## Lattice parameter a and band gap of crystals of space group P-3m1 that contain arsenic from calculation

Calculations with r2SCAN+rVV10 in VASP supply the lattice parameter a and band gap of 10 crystals of space group P-3m1 that contain arsenic, and the table collects the results. Mean atomic mass is included for comparison, but it comes from the formula and not from the calculations.

| crystal | mean atomic mass (u) | a (Å) | band gap (eV) |
|---|---|---|---|
| AlBAs2 | 46.9 | 3.296 | 0.00 |
| PtAs2 | 115.0 | 3.604 | 0.00 |
| As4SeS | 68.5 | 3.634 | 0.00 |
| Ti3AsO2 | 41.8 | 3.199 | 0.00 |
| BSbAs2 | 70.6 | 3.586 | 0.00 |
| Ge2As2Te5 | 103.7 | 4.115 | 0.30 |
| GeAs4Te6S | 97.5 | 4.016 | 0.40 |
| Zr2As2S | 72.9 | 3.777 | 0.52 |
| BaCd2As2 | 102.4 | 4.528 | 0.73 |
| BaMg2As2 | 67.2 | 4.467 | 1.40 |

Crystals with a larger band gap tend to have a larger lattice parameter a as well, although this is a tendency rather than a strict rule. A counterexample is provided by Zr2As2S, whose band gap of 0.52 eV is larger than the 0.30 eV of Ge2As2Te5, while its lattice parameter a (3.777 Å) is nevertheless smaller than the 4.115 Å of Ge2As2Te5.